### Ionisation energy, electron affinity and band gap of films that contain zinc

For 10 films that contain zinc, the ionisation energy, electron affinity and band gap were calculated with VASP 6.6.1 at the r2SCAN level and are given in the table. Before the calculations, the structures were relaxed using PBEsol.

| crystal | crystal structure | film | ionisation energy (eV) | electron affinity (eV) | band gap (eV) |
|---|---|---|---|---|---|
| Zn2GeSn2O8(100) | C2/m | 5.2 Å | 7.44 | 4.689 | 2.75 |
| MgZn2Cd2Te5(010) | Imm2 | 4.5 Å | 5.64 | 3.129 | 2.51 |
| ZnCd4Se2S3(100) | Imm2 | 8.2 Å | 6.17 | 4.035 | 2.14 |
| SrZn2Sb2(11-20) | P-3m1 | 4.5 Å | 4.39 | 2.930 | 1.46 |
| Zn3TeS2(10-10) | – | 10 Å, Te at the surface | 4.52 | 3.227 | 1.29 |
| ZnO(10-10) | wurtzite | 11.2 Å | 5.99 | 4.727 | 1.27 |
| ZnGeAs2(11-20) | R3m | 4.0 Å | 5.56 | 4.363 | 1.20 |
| SrZn2SbAs(11-20) | P3m1 | 8.7 Å | 3.99 | 2.904 | 1.08 |
| K4ZnAs2(11-20) | R-3m | 11.4 Å | 2.86 | 1.998 | 0.86 |
| ZnSnN2(11-20) | P3m1 | 5.1 Å | 5.54 | 5.115 | 0.42 |

Zn2GeSn2O8(100) has the largest band gap (2.75 eV) and ZnSnN2(11-20) the smallest (0.42 eV). For most crystals in the table, a higher ionisation energy corresponds to a larger band gap. One exception is ZnGeAs2(11-20). Its ionisation energy is higher than that of SrZn2Sb2(11-20) (5.56 eV against 4.39 eV), but its band gap, 1.20 eV, is smaller than that of SrZn2Sb2(11-20), 1.46 eV. Although MgZn2Cd2Te5(010) and ZnSnN2(11-20) are close in ionisation energy, at 5.64 eV and 5.54 eV, their band gap values of 2.51 eV and 0.42 eV are clearly different. Averaged over the 3 crystals that contain arsenic, the band gap is 1.05 eV, compared with 1.69 eV for the remaining crystals.